Here are 8 point defects in crystals that contain sulfur, and for each one we've got the change in volume per atom, maximum gap near the Fermi level and distance to the site's neighbours, computed with r2SCAN using the unnamed plane-wave code.

| crystal | crystal structure | defect | change in volume (%) | max. gap near the Fermi level (eV) | mean distance to neighbours (Å) |
|---|---|---|---|---|---|
| HfSn3S8 | R-3m | Sb-doped, cell of 48 atoms | 1.66 | 0.29 | 2.8727 |
| Rb2MnS2 | Ibam | Au-doped, cell of 30 atoms | 1.97 | 1.86 | 2.7646 |
| BaAu2SnS4 | C222_1 | Bi-doped, cell of 32 atoms | 0.33 | 1.11 | 2.6659 |
| ZnS | wurtzite | 5.56% Te | 2.28 | 2.51 | 2.5616 |
| In2HgS4 | I4_1/amd | Ge-doped, cell of 28 atoms | -0.87 | 0.38 | 2.5465 |
| Ag3AsS4 | Pmn2_1 | Bi-doped, cell of 32 atoms | 2.57 | 0.92 | 2.4972 |
| AlGaCu2S4 | I-42m | 25% Zn | 3.98 | 0.85 | 2.3386 |
| CsCSN | Pnma | 25% Sb | 6.22 | 2.38 | 2.0756 |

Crystals with a larger distance to the site's neighbours mostly have a smaller change in volume per atom. Au-doped Rb2MnS2 and Ge-doped In2HgS4 don't follow the trend. The distance to the site's neighbours of Au-doped Rb2MnS2 is 2.7646 Å, that of Ge-doped In2HgS4 2.5465 Å, yet Au-doped Rb2MnS2 has the larger change in volume per atom: 1.97 % against -0.87 %.